The table lists the mean nearest-neighbour distance and density of 8 crystals that contain carbon, calculated with r2SCAN in VASP.

| crystal | structure | mean nearest-neighbour distance (Å) | density (g/cm³) |
|---|---|---|---|
| SiC7 | P-43m | 1.6295 | 3.40 |
| Zr3Si5C8 | P-4 | 1.9567 | 4.26 |
| Ti3Mo3C2N4 | P3m1 | 2.1478 | 7.00 |
| TaSiSnC | P3m1 | 2.1855 | 8.32 |
| Ti2Ta2Nb2C3 | C2/m | 2.1458 | 9.15 |
| ZrHf6C7 | R-3m | 2.3197 | 11.80 |
| Hf6TaNbC8 | C2/m | 2.2820 | 12.37 |
| TiTa4WC6 | C2/m | 2.2005 | 13.09 |

- Mean nearest-neighbour distance and density mostly rise together here.
- One exception: ZrHf6C7 has a larger mean nearest-neighbour distance than TiTa4WC6 (2.3197 Å against 2.2005 Å), while its density is lower (11.80 g/cm³ against 13.09 g/cm³).
- TaSiSnC and TiTa4WC6 have nearly the same mean nearest-neighbour distance (2.1855 Å and 2.2005 Å) but clearly different density: 8.32 g/cm³ against 13.09 g/cm³.